# Computed defect formation energy, outward shift of the neighbours and maximum shift of a host atom for a set of zirconium vacancies

For 15 zirconium vacancies, the defect formation energy, outward shift of the neighbours and maximum shift of a host atom were calculated with PBE, using VASP. The results are gathered in the table below.

\begin{tabular}{lrrrrr}
\hline
crystal & crystal structure & defect & defect formation energy (eV) & mean outward shift of neighbours (Å) & max. shift of a host atom (Å) \\
\hline
ZrCd2O4 & spinel & Zr vacancy, cell of 27 atoms & 14.4 & 0.34 & 0.355 \\
ZrAs & rock salt & Zr vacancy, cell of 31 atoms & 1.6 & -0.10 & 0.099 \\
ZrHfH4 & C2/m & Zr vacancy, cell of 23 atoms & 2.4 & 0.01 & 0.024 \\
Ba2ZrSnO6 & P4/mmm & Zr vacancy, cell of 39 atoms & 15.7 & 0.13 & 0.172 \\
ZrTi3Si4 & Pm & Zr vacancy, cell of 31 atoms & 3.6 & -0.12 & 0.167 \\
ZrO2 & fluorite & Zr vacancy, cell of 23 atoms & 15.7 & 0.12 & 0.118 \\
Zr6Ga2Pt & P-62m & Zr vacancy (14-fold site), cell of 26 atoms & 2.5 & -0.20 & 0.196 \\
Zr4Co4BiSb3 & P-43m & Zr vacancy (site 1 of 2), cell of 23 atoms & 3.9 & 0.01 & 0.082 \\
Zr3NbC4 & R-3m & Zr vacancy (site 2 of 2), cell of 31 atoms & 8.8 & 0.09 & 0.093 \\
ZrNbN2 & P-3m1 & Zr vacancy, cell of 31 atoms & 2.9 & 0.06 & 0.071 \\
Zr3HfO8 & P-42m & Zr vacancy (site 1 of 2), cell of 23 atoms & 15.9 & 0.11 & 0.199 \\
ZrCdSb2 & P3m1 & Zr vacancy, cell of 35 atoms & 1.7 & -0.03 & 0.192 \\
Zr2HfTiO8 & I-4 & Zr vacancy (4-fold site), cell of 23 atoms & 13.6 & 0.55 & 1.278 \\
Zr10Al6O & P-31m & Zr vacancy (site 2 of 3), cell of 33 atoms & 2.5 & -0.12 & 0.258 \\
Zr2HfTiN4 & R3m & Zr vacancy (site 1 of 2), cell of 31 atoms & 2.3 & 0.07 & 0.087 \\
\hline
\end{tabular}

The defect formation energy of the Zr vacancy in Zr3HfO8, 15.9 eV, is the highest in the table, while that of the Zr vacancy in ZrAs, 1.6 eV, is the lowest. Crystals with a higher defect formation energy tend to have a larger outward shift of the neighbours as well. An exception is the Zr vacancy in ZrTi3Si4. Its defect formation energy (3.6 eV) is higher than that of the Zr vacancy in Zr2HfTiN4 (2.3 eV), while its outward shift of the neighbours (−0.12 Å) is smaller than that of the Zr vacancy in Zr2HfTiN4 (0.07 Å). On average, the defect formation energy is 13.0 eV for the 6 crystals that contain oxygen and 3.3 eV for the rest.